Mean nearest-neighbour distance, minimum optical phonon frequency and maximum zone-centre phonon frequency without LO shift: results for crystals with the half-Heusler structure

Calculations with LDA in GPAW 26.7.0 gave mean nearest-neighbour distance, minimum optical phonon frequency and maximum zone-centre phonon frequency without LO shift for 18 crystals with the half-Heusler structure, as tabulated below. Mean atomic mass comes directly from the chemical formula, not from the calculations.

```
crystal,mean nearest-neighbour distance (Å),min. optical phonon at Γ (cm⁻¹),"max. phonon at Γ, no LO shift (cm⁻¹)",mean atomic mass (u)
LiZnN,2.076,349.92,506.03,28.8
TiNiSi,2.368,312.32,352.49,44.9
CaClF,2.611,136.24,280.20,31.5
LiAgS,2.526,162.91,278.30,49.0
ScRhS,2.516,203.87,263.21,60.0
SrClF,2.748,121.48,245.31,47.4
ScRhSe,2.582,172.65,242.51,75.6
MgCuSb,2.635,171.77,224.19,69.9
HfRhAs,2.587,181.67,220.72,118.8
BaClF,2.910,102.09,218.57,63.9
ZrPtGe,2.633,181.34,216.58,119.6
PbClF,2.769,51.16,211.00,87.2
LuNiSb,2.643,167.07,203.10,118.5
CsKO,2.851,130.79,192.77,62.7
LuZnSn,2.742,137.86,186.57,119.7
YZnPb,2.835,123.30,183.01,120.5
ZnGaAu,2.582,151.04,167.57,110.7
LuPtSb,2.767,144.70,151.64,163.9
```

Minimum optical phonon frequency generally runs against mean nearest-neighbour distance: crystals whose mean nearest-neighbour distance is larger mostly have a lower minimum optical phonon frequency. The tendency does not hold for ZrPtGe and LiAgS. With mean nearest-neighbour distance values of 2.633 Å and 2.526 Å, the minimum optical phonon frequency of ZrPtGe is higher: 181.34 cm⁻¹ against 162.91 cm⁻¹. At the top of the mean nearest-neighbour distance range is BaClF with 2.910 Å. At the bottom is LiZnN with 2.076 Å.